Computed minimum optical phonon frequency and c-axis thermal expansion coefficient at 300 K: crystals of two elements

For 10 crystals of two elements, minimum optical phonon frequency and c-axis thermal expansion coefficient at 300 K were calculated with PET-OMAD-S in UPET 0.3.1 and are tabulated below.

| crystal | structure | min. optical phonon at Γ (cm⁻¹) | c-axis thermal expansion coefficient at 300 K (×10⁻⁶/K) |
|---|---|---|---|
| NbW2 | I4/mmm | 148 | 4.5 |
| Li3In2 | R-3m | 99 | 28.1 |
| Al5W | P6_322 | 114 | 7.9 |
| WMo | P4/nmm | 132 | 5.3 |
| HfAu2 | I4/mmm | 104 | 8.2 |
| NbGa3 | I4/mmm | 94 | 18.0 |
| Al2O3 | R-3c | 305 | 7.8 |
| IrRu2 | CdI2 type | 114 | 6.7 |
| TaPt | P4/mmm | 113 | −3.0 |
| NbN | WC type | 506 | 3.7 |

A higher minimum optical phonon frequency mostly goes with a smaller c-axis thermal expansion coefficient at 300 K. Compared with TaPt, Al2O3 has a higher minimum optical phonon frequency (305 cm⁻¹, 113 cm⁻¹) and still a larger c-axis thermal expansion coefficient at 300 K (7.8 ×10⁻⁶/K, -3.0 ×10⁻⁶/K). Of all entries, NbN has the highest minimum optical phonon frequency, at 506 cm⁻¹, and NbGa3 the lowest, at 94 cm⁻¹.